### Calculated density of states near the Fermi level and defect formation energy of point defects in crystals that contain sulfur

The table below lists the density of states near the Fermi level and defect formation energy of 10 point defects in crystals that contain sulfur, all calculated with r2SCAN+D3(BJ) in GPAW 26.7.0.

| crystal | crystal structure | defect | DOS within 0.4 eV of the Fermi level (states/eV per atom) | defect formation energy (eV) |
|---|---|---|---|---|
| Nb2ReMoS8 | Pmm2 | Nb vacancy (site 2 of 2), cell of 23 atoms | 0.5 | 7.89 |
| TaWS4 | P-6m2 | W vacancy, cell of 23 atoms | 0.6 | 6.46 |
| TiMoS4 | R3m | Mo vacancy, cell of 23 atoms | 0.4 | 6.40 |
| TaWSe3S | P3m1 | Se vacancy (site 2 of 3), cell of 23 atoms | 0.4 | 3.70 |
| Hf4TaTe4S6 | P-3m1 | Te interstitial, cell of 46 atoms | 0.4 | 2.94 |
| ZrTaS4 | P2/m | Ta-on-Zr antisite, cell of 24 atoms | 0.4 | 1.82 |
| ZrWMo2S8 | Pmm2 | W-on-Mo antisite (site 2 of 2), cell of 24 atoms | 0.3 | 0.20 |
| Nb2PdS3O3 | Cm | O interstitial, cell of 28 atoms | 0.1 | -0.64 |
| HfNbS4 | P-3m1 | Hf-on-Nb antisite, cell of 24 atoms | 0.3 | -1.80 |
| TiS2 | CdI2 type | Ti interstitial, cell of 28 atoms | 0.4 | -3.01 |

Of all crystals in the table, the Nb vacancy in Nb2ReMoS8 has the highest defect formation energy (7.89 eV) and the Ti interstitial in TiS2 the lowest defect formation energy (-3.01 eV). There is a rough trend that the defect formation energy is higher where the density of states near the Fermi level is higher.

The Ti interstitial in TiS2 and the W-on-Mo antisite in ZrWMo2S8 do not follow this. The density of states near the Fermi level of the Ti interstitial in TiS2 is higher (0.4 states/eV per atom versus 0.3 states/eV per atom), but its defect formation energy of -3.01 eV is lower than the 0.20 eV of the W-on-Mo antisite in ZrWMo2S8. The 3 crystals that contain molybdenum have a mean defect formation energy of 4.83 eV, the others one of 1.35 eV. The defect energies refer to neutral defects, with atoms taken from or given to the pure elements.